Density, minimum direct gap, effective electron mass and volume per atom of crystals of space group I-4m2

For 14 crystals of space group I-4m2 we calculated density, minimum direct gap, effective electron mass and volume per atom with PBEsol, using GPAW 26.7.0, and collected the results in the table.

```
crystal     density (g/cm³)  minimum direct gap (eV)  electron mass (mₑ)  volume per atom (Å³)
KLiHgTe2               5.55                     0.58                0.09                30.028
Al2GaSb3               4.68                     0.73                0.08                28.930
Al2GaSbAs2             4.39                     0.92                0.08                24.945
Mg2HgSe2S              4.72                     1.08                0.13                25.769
KLiCdTe2               4.58                     1.35                0.15                30.011
Zn2CdS3                4.49                     1.55                0.15                20.915
HfSi2GeO8              5.90                     1.57                0.37                10.212
RbScH4                 2.38                     2.12                0.78                15.624
LaV2InO8               4.92                     2.38                1.59                13.595
MgZn2S3                3.43                     2.38                0.19                20.282
ZrTiO4                 4.42                     2.54                0.73                12.720
RbInH4                 3.14                     3.18                0.39                18.017
RbGaH4                 2.74                     3.66                0.38                16.102
CsGaF4                 3.87                     5.31                0.62                19.940
```

There is a tendency for the volume per atom to be smaller in crystals whose effective electron mass is larger. Compare KLiCdTe2 with Al2GaSbAs2. With 0.15 mₑ, KLiCdTe2 has a larger effective electron mass than Al2GaSbAs2 (0.08 mₑ), and still its volume per atom of 30.011 Å³ is larger than that of Al2GaSbAs2, which is 24.945 Å³. A mean effective electron mass of 0.90 mₑ holds for the 3 crystals that contain oxygen, compared with 0.28 mₑ for the others.